# The surface energy, density of states near the Fermi level and work function of films with (110) faces from calculation

For 7 films with (110) faces, the table gives the surface energy, density of states near the Fermi level and work function as calculated with r2SCAN+D3(BJ)-ATM in the unnamed code.

```
crystal        crystal structure    film  surface energy (J/m²)  DOS within 0.2 eV of the Fermi level (states/eV per atom)  work function (eV)
Sc5As4Se(110)               I4/m   6.0 Å                   1.44                                                       0.39                3.79
ZrTiC2(110)               P4/mmm  20.5 Å                   1.78                                                       0.12                4.06
TiAl2Ag(110)              P4/mmm   8.1 Å                   1.68                                                       0.62                4.35
Mo(110)                      bcc  15.5 Å                   3.28                                                       0.68                4.58
IrO2(110)                   Pa-3   8.6 Å                   2.49                                                       0.64                5.27
PdPt2(110)                I4/mmm   5.9 Å                   2.23                                                       1.82                5.46
VO2(110)                P4_2/mnm  12.8 Å                   0.51                                                       0.29                5.73
```

Among these crystals, Mo(110) has the highest surface energy, at 3.28 J/m², and VO2(110) the lowest surface energy, at 0.51 J/m². In general, the density of states near the Fermi level is higher for crystals whose surface energy is higher. Compared with Sc5As4Se(110), ZrTiC2(110) has the higher surface energy (1.78 J/m² against 1.44 J/m²), yet its density of states near the Fermi level is lower, at 0.12 states/eV per atom against 0.39 states/eV per atom.